# How crystals that contain iron compare in maximum atomic spin moment and formation energy

Calculations with LDA in VASP 6.6.1 supply the maximum atomic spin moment and formation energy of 11 crystals that contain iron, which the following table sets side by side.

```
crystal,structure,max. spin moment of an atom (μB),formation energy (eV/atom)
FeHO2,Pmn2_1,0.91,-1.546
Cs2FeAsI,Ima2,1.85,-0.498
MnFe2NiB4,Pm,1.23,-0.472
Ti2Nb2MnFe7,P3m1,0.47,-0.357
Fe4Si3Pb,R3,1.27,-0.183
Fe2CoNi5Pt4,Pmm2,2.77,-0.084
MnFeNiPt,P4mm,2.81,-0.037
TiFe5Co6,P2/m,2.58,-0.035
Fe2Ni2Pd3Rh,Pmmm,2.95,0.010
ZnFeTe2,R3m,2.47,0.068
Fe3NiAu4,P2/m,2.68,0.205
```

Crystals with a larger maximum atomic spin moment mostly have a higher formation energy as well. The trend does not hold for Fe2CoNi5Pt4 and ZnFeTe2. The maximum atomic spin moment of Fe2CoNi5Pt4 (2.77 μB) exceeds that of ZnFeTe2 (2.47 μB), while the formation energy of Fe2CoNi5Pt4 (-0.084 eV/atom) is lower than the 0.068 eV/atom of ZnFeTe2. Another exception involves Cs2FeAsI and Ti2Nb2MnFe7. The maximum atomic spin moment of Cs2FeAsI is larger, at 1.85 μB compared with 0.47 μB, but its formation energy is lower: -0.498 eV/atom versus -0.357 eV/atom. The largest maximum atomic spin moment belongs to Fe2Ni2Pd3Rh (2.95 μB) and the smallest to Ti2Nb2MnFe7 (0.47 μB).